The table lists the band gaps of 12 crystals that contain oxygen, calculated with LAK in VASP. Prior to these calculations, the structures were relaxed with r2SCAN+D3(BJ). The column of mean atomic mass is determined by the formula, not by the calculations.

<table>
<tr><th>crystal</th><th>structure</th><th>mean atomic mass (u)</th><th>band gap (eV)</th></tr>
<tr><td>SrHg2SnO5</td><td>P3m1</td><td>76</td><td>0.0</td></tr>
<tr><td>Hg2GeSnO5</td><td>P3m1</td><td>75</td><td>0.0</td></tr>
<tr><td>Sr2CuBr2O2</td><td>I4/mmm</td><td>62</td><td>0.0</td></tr>
<tr><td>VClO</td><td>Pmmn</td><td>34</td><td>0.4</td></tr>
<tr><td>MgSn5O6</td><td>P4mm</td><td>59</td><td>0.6</td></tr>
<tr><td>MgCd2SnO4</td><td>Amm2</td><td>54</td><td>0.9</td></tr>
<tr><td>H5C9SClO</td><td>P-1</td><td>12</td><td>1.5</td></tr>
<tr><td>SnO</td><td>Pmn2_1</td><td>67</td><td>1.8</td></tr>
<tr><td>MgSnO2</td><td>Imma</td><td>44</td><td>1.9</td></tr>
<tr><td>Ge3Bi2O9</td><td>P6_3/m</td><td>56</td><td>3.8</td></tr>
<tr><td>H2O</td><td>C222_1</td><td>6</td><td>5.1</td></tr>
<tr><td>H2O</td><td>I4_1/amd</td><td>6</td><td>6.2</td></tr>
</table>

A larger band gap is, in most cases, accompanied by a lower mean atomic mass. SnO departs from this trend. Its band gap is larger than that of VClO (1.8 eV against 0.4 eV), yet its mean atomic mass is higher (67 u against 34 u). A further exception involves Ge3Bi2O9 and H5C9SClO: Ge3Bi2O9 has the larger band gap (3.8 eV against 1.5 eV for H5C9SClO), while its mean atomic mass (56 u) is higher than that of H5C9SClO (12 u). Averaged over the 3 crystals that contain hydrogen, the band gap is 4.3 eV, against 1.0 eV for the other crystals.